### Crystals of four elements: density and volume per atom

For 17 crystals of four elements, we calculated the density and volume per atom with rigid-ion Morse in LAMMPS, and the results are collected in the table below. Only the mean atomic mass is derived from the formula, not from the calculations.

| crystal | density (g/cm³) | volume per atom (Å³) | mean atomic mass (u) |
|---|---|---|---|
| BaSr3Sn4O12 (P-42m) | 6.514 | 13.601 | 53.35 |
| BaSr2Zr3O9 (P-3m1) | 5.570 | 14.514 | 48.68 |
| BaCaZr2O6 (Fm-3m) | 5.250 | 14.420 | 45.59 |
| ZrTiSn2O8 (I-4) | 6.232 | 11.201 | 42.04 |
| ZrZn2GeO6 (R3) | 6.205 | 10.454 | 39.06 |
| TiNi2SnO6 (R3) | 5.834 | 10.814 | 38.00 |
| TiSiSn2O8 (C2/m) | 5.746 | 10.629 | 36.78 |
| Mg3ZnSn2O8 (R-3m) | 5.192 | 11.508 | 35.98 |
| SiGe2SnO8 (Pmm2) | 5.941 | 9.784 | 35.00 |
| Ti2MnNi3O8 (R-3m) | 4.972 | 10.848 | 32.48 |
| Si2GeSnO8 (I-4m2) | 5.100 | 10.188 | 31.29 |
| Mg4ZrSnO8 (P2/m) | 4.531 | 11.391 | 31.08 |
| BaTiSi3O9 (P-6c2) | 3.558 | 13.784 | 29.53 |
| Mg2SiSnO6 (Cc) | 4.396 | 11.006 | 29.14 |
| Li2ZnGe2O6 (P2) | 3.323 | 14.562 | 29.14 |
| Si6GeSnO16 (Immm) | 4.782 | 8.910 | 25.66 |
| Li2MgSiO4 (P-3m1) | 2.429 | 11.133 | 16.28 |

Among the crystals listed, the largest volume per atom is found for Li2ZnGe2O6, at 14.562 Å³, while Si6GeSnO16 has the smallest, at 8.910 Å³. The volume per atom and the mean atomic mass do not appear to be related in any systematic way here. Separating the 4 crystals that contain barium from the rest gives mean volumes per atom of 14.080 Å³ and 10.956 Å³, respectively.